**Germanium-doped crystals: substitution energy, distance to the site's neighbours and change in volume per atom**

The table below gives the substitution energy, distance to the site's neighbours and change in volume per atom of 11 germanium-doped crystals. All values were obtained from SevenNet-0 calculations carried out in SevenNet.

```
crystal    crystal structure                      defect  substitution energy (eV)  mean distance to neighbours (Å)  change in volume (%)
Al2O3                   R-3c  Ge-doped, cell of 40 atoms                       5.2                           1.9770                 1.427
Na2CdSiO4             C222_1  Ge-doped, cell of 32 atoms                       3.3                           1.7817                 1.551
Al3B5N8                   Cm  Ge-doped, cell of 32 atoms                       2.7                           1.8187                 0.247
Al2GaN3                   Cm  Ge-doped, cell of 36 atoms                       0.8                           1.9055                 0.426
Ga2InP3                 P3m1  Ge-doped, cell of 24 atoms                       0.8                           2.4381                 0.449
Ga7AsP6                 Imm2  Ge-doped, cell of 28 atoms                       0.8                           2.4126                 0.090
GaIn2As2P               P3m1  Ge-doped, cell of 24 atoms                       0.7                           2.5379                 0.504
GaInN2                    Cm  Ge-doped, cell of 36 atoms                       0.6                           1.9145                −0.369
NbSiAs                P4/nmm  Ge-doped, cell of 24 atoms                       0.4                           2.6201                 0.498
TiSi2                   Cmcm  Ge-doped, cell of 30 atoms                       0.3                           2.8195                 0.842
LaCu2Si2              I4/mmm  Ge-doped, cell of 25 atoms                       0.1                           2.5200                 0.686
```

Ge-doped Al2O3 shows the highest substitution energy (5.2 eV) and Ge-doped LaCu2Si2 the lowest (0.1 eV). In general, the distance to the site's neighbours tends to be smaller where the substitution energy is higher. This tendency is not without exceptions. Ge-doped Ga2InP3 has a higher substitution energy than Ge-doped GaInN2 (0.8 eV against 0.6 eV), yet its distance to the site's neighbours is larger (2.4381 Å against 1.9145 Å). Crystals that contain aluminium, of which there are 3, show a mean substitution energy of 2.9 eV, against 0.9 eV for the rest of the table. Defect energies refer to neutral defects and to atoms exchanged with the pure elements.